The table lists the band gap and electron affinity of 18 films that contain aluminium, calculated with LDA in CP2K 2026.2. The crystal structures were relaxed beforehand with r2SCAN, a different method from the one used for these values.

\begin{tabular}{lrrrr}
\hline
crystal & crystal structure & film & band gap (eV) & electron affinity (eV) \\
\hline
ScAlN2(110) & P4/mmm & 6.4 Å & 1.263 & 2.61 \\
AlBN2(11-20) & P3m1 & 7.1 Å & 2.523 & 2.68 \\
Al2O3(100) & C2/m & 17.2 Å & 4.376 & 2.70 \\
AlB2N3(010) & Cc & 12.1 Å & 2.438 & 3.13 \\
Al2AsN(010) & Cm & 3.6 Å & 2.384 & 3.26 \\
Al5GaN6(10-10) & P31m & 4.7 Å & 1.963 & 3.60 \\
Al5SbAs3P(010) & Cm & 4.1 Å & 1.952 & 3.81 \\
AlGa3P2N2(010) & Cm & 7.0 Å & 1.562 & 4.03 \\
Al2GaInSbAs3(010) & Cm & 8.3 Å & 1.055 & 4.09 \\
AlGa2As3(11-20) & P3m1 & 8.0 Å & 1.057 & 4.10 \\
AlGa3PN3(010) & Cm & 8.3 Å & 1.194 & 4.11 \\
Al2Ga3As5(100) & I-4m2 & 8.0 Å & 1.048 & 4.12 \\
GaAlAs2(100) & Pmn2\_1 & 12.2 Å & 0.979 & 4.20 \\
Al2GaInSb4(010) & Cm & 11.0 Å & 0.604 & 4.26 \\
Al2In2BP5(010) & Cm & 7.7 Å & 1.201 & 4.40 \\
AlInP2(100) & P-4m2 & 14.0 Å & 0.910 & 4.53 \\
Al2InP3(100) & Imm2 & 5.9 Å & 0.542 & 5.09 \\
AlInO3(11-20) & R3m & 11.4 Å & 1.531 & 5.19 \\
\hline
\end{tabular}

On the whole, the band gap is smaller where the electron affinity is larger. Against this tendency, AlInO3(11-20) has a larger electron affinity than Al2Ga3As5(100) (5.19 eV against 4.12 eV) and still a larger band gap (1.531 eV against 1.048 eV).

Similar electron affinity does not mean similar band gap. For AlBN2(11-20) and Al2O3(100) the electron affinity is 2.68 eV and 2.70 eV, the band gap 2.523 eV and 4.376 eV. Splitting the table, the 6 crystals that contain indium give a mean electron affinity of 4.59 eV and the remaining ones 3.53 eV. At the top of the range of electron affinity is AlInO3(11-20) with 5.19 eV. At the bottom is ScAlN2(110) with 2.61 eV.